Table: formation energy, density of states near the Fermi level and mean nearest-neighbour distance of crystals of space group Amm2 that contain tin

The following table covers 7 crystals of space group Amm2 that contain tin. It shows their calculated formation energy, density of states near the Fermi level and mean nearest-neighbour distance, obtained with LDA in SIESTA 5.4.2. The mean atomic mass follows from the formula alone. No calculation of the crystal is needed for it.

| crystal | mean atomic mass (u) | formation energy (eV/atom) | DOS within 0.2 eV of the Fermi level (states/eV per atom) | mean nearest-neighbour distance (Å) |
|---|---|---|---|---|
| SnPbSbH | 112.17 | 0.1871 | 0.38 | 2.676 |
| CuAg4AuSn2 | 116.18 | -0.0016 | 0.26 | 2.827 |
| NiCu5Sn2 | 76.73 | -0.0193 | 0.38 | 2.530 |
| LiNi3Cu3Sn | 61.55 | -0.0213 | 0.47 | 2.471 |
| CuAuPt4Sn2 | 159.78 | -0.2201 | 0.36 | 2.727 |
| CuAuPd4Sn2 | 115.45 | -0.3466 | 0.41 | 2.709 |
| SnPbSbCl | 120.78 | -0.3634 | 0.32 | 2.984 |

The density of states near the Fermi level is highest for LiNi3Cu3Sn (0.47 states/eV per atom) and lowest for CuAg4AuSn2 (0.26 states/eV per atom). On the whole, a larger mean nearest-neighbour distance goes with a lower density of states near the Fermi level in this table. A few crystals may not follow this. CuAuPd4Sn2 and NiCu5Sn2 go against this tendency. CuAuPd4Sn2 has the larger mean nearest-neighbour distance of the two (2.709 Å and 2.530 Å), but its density of states near the Fermi level of 0.41 states/eV per atom is higher than that of NiCu5Sn2, which is 0.38 states/eV per atom.